# Table of formation energy, density and volume per atom for crystals that contain cobalt

For 14 crystals that contain cobalt I calculated the formation energy, density and volume per atom with PBEsol, using VASP, and collected the results below. No calculation is behind the mean atomic mass. It is read off the formula.

| crystal | structure | formation energy (eV/atom) | mean atomic mass (u) | density (g/cm³) | volume per atom (Å³) |
|---|---|---|---|---|---|
| CoNiSi4 | C2/m | −0.5586 | 38.3 | 5.0 | 12.64 |
| TiAlCoNi | P4mm | −0.5388 | 48.1 | 6.5 | 12.27 |
| VCo2Si | Heusler | −0.4920 | 49.2 | 7.4 | 10.98 |
| CoNiSi2Ge2 | P4/mmm | −0.3785 | 53.2 | 6.4 | 13.71 |
| Co2Pd2Si5Ge | P4mm | −0.2660 | 54.4 | 7.0 | 12.95 |
| MnCo2 | CdI2 type | 0.0455 | 57.6 | 9.6 | 9.98 |
| Fe3Co2Ni3 | Pm | 0.0104 | 57.7 | 9.0 | 10.65 |
| TaCo4Ni3Si4 | Pm | −0.4914 | 58.8 | 8.7 | 11.24 |
| Co4Se5S3 | R3 | −0.4121 | 60.6 | 6.9 | 14.66 |
| CoNi4Cu5 | P-6m2 | 0.0520 | 61.1 | 9.4 | 10.82 |
| FeCo2Pt | C2/m | 0.0933 | 92.2 | 12.5 | 12.24 |
| Co2Ag5Pd2Sn3 | P3m1 | −0.0241 | 102.2 | 10.3 | 16.46 |
| CoIrRu | P3m1 | 0.0904 | 117.4 | 15.3 | 12.75 |
| FeCo6Pt7 | C2/m | −0.0958 | 126.8 | 16.2 | 12.99 |

Of all the crystals here, MnCo2 has the smallest volume per atom, 9.98 Å³, and Co2Ag5Pd2Sn3 the largest, 16.46 Å³. Volume per atom and mean atomic mass don't follow each other in any obvious way here. A similar volume per atom doesn't mean a similar mean atomic mass. Co2Pd2Si5Ge has 12.95 Å³ and FeCo6Pt7 has 12.99 Å³, but their mean atomic mass comes out at 54.4 u and 126.8 u.